The table lists the refractive index and band gap of 10 crystals that contain cadmium. The values were calculated with PBEsol in VASP.

```
crystal     structure  long-wavelength refractive index  band gap (eV)
Al2CdTe4        P-42m                             2.911          1.428
Zn2CdS3          P3m1                             2.498          1.408
MgGa4CdO8       F-43m                             2.023          2.288
Cd2P3I           C2/c                             3.328          1.059
MgZn3Cd2S6       P31m                             2.396          1.743
Mg2ZnCdTe4      P-4m2                             2.663          1.450
Ca3CdO4          Cmmm                             2.071          2.626
CdSO4          Pmn2_1                             1.780          3.254
Mg4CdO5          Immm                             1.940          2.259
Mg2ZnCdO4        R-3m                             2.100          1.751
```

The band gap ranges from 1.059 eV for Cd2P3I to 3.254 eV for CdSO4. Crystals with a larger band gap mostly have a lower refractive index. Ca3CdO4 and Mg4CdO5 are an exception. Ca3CdO4 has the larger band gap (2.626 eV against 2.259 eV). Yet its refractive index is higher, at 2.071 against 1.940.

PBEsol usually gives band gaps that are smaller than those found by measurement.